Table of band gap and formation energy for crystals that contain tellurium

For 10 crystals that contain tellurium, we report the band gap and formation energy as obtained from calculations with PBEsol, run in GPAW 26.7.0. The mean atomic mass in the table is not a result of the calculations but follows directly from the chemical formula.

| crystal | structure | mean atomic mass (u) | band gap (eV) | formation energy (eV/atom) |
|---|---|---|---|---|
| AgAuTe | Fddd | 144 | 0.0 | 0.07 |
| Ge2BiSb3Te8 | Pm | 124 | 0.0 | -0.01 |
| V3Te2Se | P-6m2 | 81 | 0.0 | -0.11 |
| SnBi2Te4 | I-4m2 | 150 | 0.0 | -0.12 |
| Hg2Pb2Te3Se | Pm | 160 | 0.2 | -0.23 |
| Sn2Pb2TeSeS2 | Pc | 115 | 0.0 | -0.44 |
| MgCd3Te2Se2 | P3m1 | 97 | 0.3 | -0.58 |
| Mg3Zn2CdTe6 | P31m | 90 | 1.3 | -0.59 |
| MgZn5Te3S3 | P3m1 | 69 | 0.4 | -0.65 |
| La8Te3Se3N4 | Pm | 99 | 0.7 | -1.73 |

The 3 crystals that contain magnesium have a mean band gap of 0.7 eV, compared with 0.1 eV for the rest. Looking at the band gap and the formation energy side by side, one tends to fall as the other rises: a larger band gap mostly comes with a lower formation energy. One departure from this trend is Hg2Pb2Te3Se: its band gap of 0.2 eV is larger than that of Sn2Pb2TeSeS2 (0.0 eV), yet its formation energy, -0.23 eV/atom, is higher than the -0.44 eV/atom of Sn2Pb2TeSeS2.